The table below lists the calculated work function and surface energy of 19 films that contain gallium. All values were obtained with PBEsol in Quantum ESPRESSO.

```json
[
  {"crystal": "Ga2CuSiN4(11-20)", "crystal structure": "P-6m2", "film": "6.4 Å", "work function (eV)": 5.3, "surface energy (J/m²)": 1.8},
  {"crystal": "GaP(001)", "crystal structure": "rock salt", "film": "5.1 Å", "work function (eV)": 5.3, "surface energy (J/m²)": 0.5},
  {"crystal": "V4GaS8(001)", "crystal structure": "F-43m", "film": "14.3 Å", "work function (eV)": 5.2, "surface energy (J/m²)": 0.4},
  {"crystal": "Al2Ga3Sb4As(010)", "crystal structure": "Cm", "film": "6.4 Å", "work function (eV)": 4.9, "surface energy (J/m²)": 0.6},
  {"crystal": "Ga3SbAsP(010)", "crystal structure": "Imm2", "film": "6.1 Å", "work function (eV)": 4.8, "surface energy (J/m²)": 0.7},
  {"crystal": "GaN(110)", "crystal structure": "rock salt", "film": "10.5 Å", "work function (eV)": 4.7, "surface energy (J/m²)": 2.0},
  {"crystal": "Ta2AlGa(110)", "crystal structure": "Pmmm", "film": "7.0 Å", "work function (eV)": 4.7, "surface energy (J/m²)": 1.9},
  {"crystal": "AlGaInN3(11-20)", "crystal structure": "P3m1", "film": "7.6 Å", "work function (eV)": 4.6, "surface energy (J/m²)": 2.0},
  {"crystal": "Li2GaPTe(110)", "crystal structure": "P4/mmm", "film": "10.1 Å", "work function (eV)": 4.6, "surface energy (J/m²)": 0.3},
  {"crystal": "GaFe2N(100)", "crystal structure": "P2_1", "film": "4.1 Å", "work function (eV)": 4.4, "surface energy (J/m²)": 1.4},
  {"crystal": "GaRu2Bi(001)", "crystal structure": "P2_1", "film": "10.1 Å", "work function (eV)": 4.3, "surface energy (J/m²)": 1.0},
  {"crystal": "GaCoAgSb(100)", "crystal structure": "Pmn2_1", "film": "4.7 Å", "work function (eV)": 4.2, "surface energy (J/m²)": 1.1},
  {"crystal": "Sc2GaInN4(110)", "crystal structure": "P4/mmm", "film": "6.7 Å", "work function (eV)": 4.2, "surface energy (J/m²)": 1.0},
  {"crystal": "GaIn4Te5(100)", "crystal structure": "C2/m", "film": "6.2 Å", "work function (eV)": 4.2, "surface energy (J/m²)": 0.4},
  {"crystal": "GaBi(110)", "crystal structure": "zinc blende", "film": "13.4 Å", "work function (eV)": 4.1, "surface energy (J/m²)": 0.4},
  {"crystal": "ScNbGa2(110)", "crystal structure": "P4/mmm", "film": "6.1 Å", "work function (eV)": 3.9, "surface energy (J/m²)": 1.4},
  {"crystal": "Li3GaIn(11-20)", "crystal structure": "R3m", "film": "9.0 Å", "work function (eV)": 3.8, "surface energy (J/m²)": 0.8},
  {"crystal": "Li2GaPd(110)", "crystal structure": "F-43m", "film": "12.8 Å", "work function (eV)": 3.8, "surface energy (J/m²)": 1.1},
  {"crystal": "Ga2InN3(10-10)", "crystal structure": "P-3m1", "film": "10.7 Å", "work function (eV)": 3.4, "surface energy (J/m²)": 1.7}
]
```

No consistent connection between surface energy and work function can be read from these values. A mean work function of 4.0 eV is found for the 5 entries that contain indium, compared with 4.6 eV for the rest.